Table of density of states near the Fermi level and Fermi velocity: crystals of space group Imm2 that contain nitrogen

Here we compare 6 crystals of space group Imm2 that contain nitrogen by their density of states near the Fermi level and Fermi velocity. The values are not measured but calculated, with LAK in VASP. The calculations use structures that had previously been relaxed with PBE. The mean atomic mass is not a result of the calculations. It follows directly from the chemical formula.

| crystal | DOS within 0.2 eV of the Fermi level (states/eV per atom) | mean Fermi velocity (×10⁵ m/s) | mean atomic mass (u) |
|---|---|---|---|
| AlWN2 | 0.271 | 4.342 | 59.71 |
| TaWN2 | 0.343 | 5.416 | 98.20 |
| TaMoN2 | 0.344 | 4.852 | 76.23 |
| CrWN2 | 0.372 | 2.434 | 65.96 |
| WMoN2 | 0.514 | 5.880 | 76.95 |
| VWN2 | 0.528 | 3.841 | 65.70 |

Crystals with a higher Fermi velocity mostly have a higher mean atomic mass as well. Compare AlWN2 with CrWN2. The Fermi velocity of AlWN2 is 4.342 ×10⁵ m/s, that of CrWN2 2.434 ×10⁵ m/s, and yet the mean atomic mass of AlWN2 (59.71 u) is lower than that of CrWN2 (65.96 u). The Fermi velocity ranges from 2.434 ×10⁵ m/s for CrWN2 to 5.880 ×10⁵ m/s for WMoN2.